**Computed densities of states near the Fermi level, crystals of three elements**

The table below gives calculated densities of states near the Fermi level for 15 crystals of three elements, obtained with PBE as implemented in FLEUR MaX-R8.1. The mean atomic mass is not a calculated result. It follows directly from the chemical formula.

| crystal | structure | DOS within 0.2 eV of the Fermi level (states/eV per atom) | mean atomic mass (u) |
|---|---|---|---|
| Ti4C3N | R-3m | 0.21 | 30.19 |
| Ti3NbC4 | R-3m | 0.26 | 35.57 |
| NbVC | P3m1 | 0.55 | 51.95 |
| NbWO4 | Cmmm | 0.50 | 56.79 |
| Nb2SiN | P4/mmm | 0.62 | 56.98 |
| CdNi3N | Pm-3m | 0.69 | 60.50 |
| TiNbCo4 | F-43m | 1.47 | 62.75 |
| Zr2HfC3 | I4/mmm | 0.14 | 66.16 |
| Al2Cu3Ag3 | R-3m | 0.27 | 71.03 |
| Mg2NiAu | P4/mmm | 0.46 | 76.07 |
| NiPdGe2 | Pmn2_1 | 0.30 | 77.59 |
| Hf3NbC4 | R-3m | 0.25 | 84.55 |
| Hf3NbN4 | C2/m | 0.33 | 85.55 |
| Ru6WMo | P-6m2 | 1.04 | 110.78 |
| Au4PbBi | F-43m | 0.37 | 200.68 |

The mean atomic mass of a crystal here gives little indication of its density of states near the Fermi level. At 1.47 states/eV per atom, the density of states near the Fermi level of TiNbCo4 is the highest in the table, whereas that of Zr2HfC3, at 0.14 states/eV per atom, is the lowest.